## Calculated volume per atom and elastic constant C12 for crystals that contain titanium

The table lists the volume per atom and elastic constant C12 of 20 crystals that contain titanium, calculated with PET-MAD-S 1.6+D3(BJ) in UPET. We obtain the mean atomic mass from the formula, not from the calculations.

```
crystal             structure  mean atomic mass (u)  volume per atom (Å³)  C12 (GPa)
TiPbCl6                    R3                    58                27.584      15.31
TiSn3Se4S4               P3m1                    71                23.487      37.54
Rb4TiPtH12              P-3m1                    33                15.260      13.32
ZrHfTiS6                   R3                    57                21.295      27.78
TiSi4C5                   R3m                    22                10.760     109.02
NaLiTiMoO6                 R3                    27                10.700      62.49
Hf3TiSe4S4               P3m1                    86                22.840      26.25
Rb4TiPtCl12             P-3m1                    56                26.663      12.68
TiSn4Se2S8               P3m1                    62                22.792      39.40
PbTiO3                   P4mm                    61                12.573     104.34
PbTiO3       cubic perovskite                    61                12.056     117.50
TiSnS4                   P3m1                    49                21.256      35.60
Li2TiMoO6                  R3                    25                 9.855      55.50
Ti2Pt2SiGe              P-4m2                    98                16.919     103.49
Rb4TiPtBr12             P-3m1                    86                31.292      12.00
BaTiO3       cubic perovskite                    47                12.615     103.40
HfTiS4                    I-4                    59                26.195       4.97
Ba2TiPbO6               Fm-3m                    63                14.095      82.75
CaTiO3       cubic perovskite                    27                11.309     102.01
Na2TiMoO6                  R3                    29                11.108      91.23
```

Crystals with a higher elastic constant C12 mostly have a smaller volume per atom. PbTiO3 (P4mm) and Li2TiMoO6 go against this tendency: PbTiO3 (P4mm) has the higher elastic constant C12 (104.34 GPa against 55.50 GPa), yet its volume per atom is larger (12.573 Å³ against 9.855 Å³). The mean elastic constant C12 is 89.90 GPa for the 8 crystals that contain oxygen and 36.45 GPa for all others.